Listed below are the lattice parameter a, elastic constant C44 and bulk modulus of 11 crystals of space group P6_3/mmc that contain carbon. None of the values is taken from experiment: each was calculated with MACE-MPA-0, with MACE used for the runs.

```
crystal,a (Å),C44 (GPa),bulk modulus (GPa)
TaC,3.695,111,283.96
Sb2CS,3.658,62,96.01
Zr2SeC,3.487,92,150.75
Hf3AlC2,3.278,110,176.19
Ti2Al3C4,3.252,134,218.70
Nb4Al3C6,3.251,144,257.23
Ta2Al3C4,3.250,125,236.12
Hf2RuC,3.204,52,164.61
Nb3AlC2,3.154,128,218.06
Ti3AlC2,3.075,91,140.57
V4ZnC3,2.937,131,238.69
```

As a rule, though not without exceptions, the bulk modulus is higher for those crystals whose elastic constant C44 is higher. An exception to this is found in Ti2Al3C4 and TaC. The elastic constant C44 of Ti2Al3C4 is higher (134 GPa against 111 GPa), yet its bulk modulus is lower, at 218.70 GPa compared with 283.96 GPa. The same is observed for Ti3AlC2 relative to Hf2RuC: with 91 GPa against 52 GPa, the elastic constant C44 of Ti3AlC2 is higher, and yet its bulk modulus is lower, at 140.57 GPa compared with 164.61 GPa. Although the elastic constant C44 is almost equal for TaC (111 GPa) and Hf3AlC2 (110 GPa), a clear difference in bulk modulus is found, 283.96 GPa compared with 176.19 GPa.